# Results for crystals of space group Cm (effective hole mass and minimum direct gap)

I calculated the effective hole mass and minimum direct gap of 10 crystals of space group Cm with PBE, using SIESTA, and the values are collected in the table below. Unlike the other columns, the mean atomic mass needs no calculation. The formula determines it.

```
crystal,hole mass (mₑ),mean atomic mass (u),minimum direct gap (eV)
Ga7InAs3P5,0.14,61.4,0.904
Zn3Cd5Te8,0.17,111.2,0.684
Zn3Cd5Se8,0.20,86.9,0.677
ScIn3N4,0.32,55.7,0.689
Zn6TeS5,0.33,56.7,0.974
Zn3Cd5S8,0.38,63.4,1.351
TiSiC2,0.86,25.0,1.006
GaInS3,1.09,56.1,0.961
ScAlIn4N6,1.36,51.3,0.908
K2BrClO6,1.81,29.0,3.557
```

The spread in minimum direct gap is set by K2BrClO6, at 3.557 eV, and Zn3Cd5Se8, at 0.677 eV. There is a loose tendency for crystals with a larger minimum direct gap to have a larger effective hole mass too. An exception I noticed is Zn3Cd5S8: its minimum direct gap of 1.351 eV is above the 0.908 eV of ScAlIn4N6, but its effective hole mass, 0.38 mₑ, is smaller than the 1.36 mₑ I get for ScAlIn4N6. I don't see a consistent direction for the minimum direct gap down the group: Zn3Cd5S8 1.351 eV, Zn3Cd5Se8 0.677 eV, Zn3Cd5Te8 0.684 eV. I find almost equal minimum direct gaps for Ga7InAs3P5 and ScAlIn4N6, 0.904 eV and 0.908 eV, yet the effective hole mass is 0.14 mₑ for one and 1.36 mₑ for the other.

I should add that these calculations say nothing about whether every one of these crystals can be made. Some are known only on paper.